Computed formation energy and effective electron mass of crystals that contain silicon

I calculated the formation energy and effective electron mass of 8 crystals that contain silicon with mBEEF, using VASP, and collected the results in the following table. The column with the mean atomic mass was added from the formulas and was not an output of the calculations.

| crystal | structure | formation energy (eV/atom) | electron mass (mₑ) | mean atomic mass (u) |
|---|---|---|---|---|
| CdCu2SiSe2S2 | Fmm2 | -0.489 | 0.19 | 61 |
| TiSiO4 | F-43m | -3.198 | 3.48 | 23 |
| BaNa2SiS4 | I-42m | -1.534 | 0.51 | 42 |
| CdSiSbAs | I2_12_12_1 | -0.057 | 0.06 | 84 |
| BaNa2SiSe4 | I-42m | -1.338 | 0.47 | 66 |
| ZnSiO3 | R3c | -2.212 | 0.33 | 28 |
| CdSiSb2 | I-42d | 0.027 | 0.04 | 96 |
| MgCu2SiS4 | I-42m | -0.806 | 0.30 | 38 |

- The largest effective electron mass in the table was found for TiSiO4, at 3.48 mₑ, while the smallest effective electron mass was that of CdSiSb2, at 0.04 mₑ.
- I found that a higher formation energy usually went together with a smaller effective electron mass.
- An exception to this was BaNa2SiS4: its formation energy (-1.534 eV/atom) was higher than that of ZnSiO3 (-2.212 eV/atom), but its effective electron mass (0.51 mₑ) was larger than that of ZnSiO3 (0.33 mₑ).

Whether each of these crystals can be made was not shown by these calculations, and a few of them exist only on paper.